# Table of ionisation energy and band gap for films with (100) faces

This report covers 12 films with (100) faces. Their ionisation energy and band gap were obtained from r2SCAN calculations carried out with the unnamed plane-wave code.

| crystal | crystal structure | film | ionisation energy (eV) | band gap (eV) |
|---|---|---|---|---|
| TaVO5(100) | Pmn2_1 | 3.8 Å | 7.23 | 2.613 |
| Zn4BeTe2Se3(100) | Imm2 | 4.0 Å | 5.58 | 2.544 |
| SiGe2Sn(100) | Pmn2_1 | 4.1 Å, H-capped | 5.09 | 2.174 |
| MgZn3O4(100) | – | 11 Å, Mg at the surface | 5.26 | 1.814 |
| BaZn2P2(100) | I4/mmm | 4.0 Å | 3.58 | 1.552 |
| WO3(100) | P4/ncc | 13.1 Å | 8.98 | 1.433 |
| Sn2Te5(100) | C2/m | 5.8 Å | 4.83 | 1.194 |
| Ba2HfSe4(100) | I4/mmm | 7.7 Å | 4.38 | 1.145 |
| Zn3CdO4(100) | – | 11 Å, Cd at the surface | 5.50 | 0.996 |
| Sr2ZnAsP(100) | Cmc2_1 | 8.4 Å | 3.23 | 0.905 |
| Sr2MgSb2(100) | Cmc2_1 | 4.7 Å | 3.79 | 0.815 |
| Sc4InN5(100) | C2/m | 13.8 Å | 3.34 | 0.000 |

The highest ionisation energy belongs to WO3(100) (8.98 eV), the lowest ionisation energy to Sr2ZnAsP(100) (3.23 eV). The ionisation energy and the band gap broadly move together here. Where the ionisation energy is higher, the band gap is mostly larger too.

Compare Zn3CdO4(100) with BaZn2P2(100). Although Zn3CdO4(100) has a higher ionisation energy (5.50 eV versus 3.58 eV), its band gap is smaller (0.996 eV versus 1.552 eV). The mean ionisation energy is 6.74 eV among the 4 crystals that contain oxygen and 4.23 eV among the rest. The ionisation energy of Zn4BeTe2Se3(100) (5.58 eV) is very close to that of Zn3CdO4(100) (5.50 eV), while the band gap is clearly different: 2.544 eV for Zn4BeTe2Se3(100) and 0.996 eV for Zn3CdO4(100).